The table below lists the elastic constant C33, Debye temperature, Young's modulus and band gap of 10 crystals that contain antimony, all calculated with PBE in VASP.

```
crystal     structure  C33 (GPa)  elastic Debye temperature (K)  Young's modulus (GPa)  band gap (eV)
Sb7As             R3m       34.0                          193.9                   52.6           0.00
Na2LiSbI6        P4/m       44.1                          102.9                   11.6           0.23
In5Sb3As2       I-4m2       58.9                          202.5                   53.5           0.00
AlGaInSb3        P3m1       83.5                          227.7                   60.0           0.00
AlSb         wurtzite      104.5                          279.0                   71.1           0.93
AlGa2SbAs2       P3m1      116.2                          300.8                   84.8           0.00
Ga5SbAs2P2        R3m      130.7                          213.4                   43.8           0.00
InBSbP            R3m      169.6                          342.9                  109.5           0.48
Ni2SbAs         P-6m2      182.3                          296.7                  109.5           0.00
Sr2GaSbO6      P4/mmm      221.9                          548.5                  224.2           0.25
```

The highest elastic constant C33 in the table belongs to Sr2GaSbO6 (221.9 GPa), and the lowest to Sb7As (34.0 GPa). By and large, the Debye temperature rises with the elastic constant C33. Crystals whose elastic constant C33 is higher tend to have a Debye temperature that is higher. Compare Ga5SbAs2P2 and AlSb. Although Ga5SbAs2P2 has the higher elastic constant C33 (130.7 GPa, with 104.5 GPa for AlSb), its Debye temperature is lower, at 213.4 K against 279.0 K.